**Maximum gap near the Fermi level and defect formation energy: values for point defects in crystals that contain iron**

The table below gives the maximum gap near the Fermi level and defect formation energy of 7 point defects in crystals that contain iron, all calculated with PBE in GPAW 26.7.0.

```
crystal      crystal structure                            defect  max. gap near the Fermi level (eV)  defect formation energy (eV)
Cs2CdFeC6N6              Fm-3m       N vacancy, cell of 31 atoms                                1.79                         4.697
BiFeO3                     R3c       O vacancy, cell of 29 atoms                                0.29                         3.216
ScFeO3                     R3c      Fe vacancy, cell of 39 atoms                                0.56                         2.957
Fe2SbAsO6                  R3m  H interstitial, cell of 31 atoms                                0.52                         1.423
FeS2                      Pnnm      Fe vacancy, cell of 23 atoms                                0.24                         1.250
FeBO3                     R-3c  H interstitial, cell of 41 atoms                                0.75                         0.116
TiFeO3                     R3c      Fe vacancy, cell of 39 atoms                                0.79                        -0.397
```

Sorting the crystals by maximum gap near the Fermi level leaves the defect formation energy without any clear pattern. No crystal in the table exceeds the maximum gap near the Fermi level of the N vacancy in Cs2CdFeC6N6, which is 1.79 eV, and none falls below that of the Fe vacancy in FeS2, which is 0.24 eV. Only neutral defects are treated, and the energies refer to atoms exchanged with the pure elements.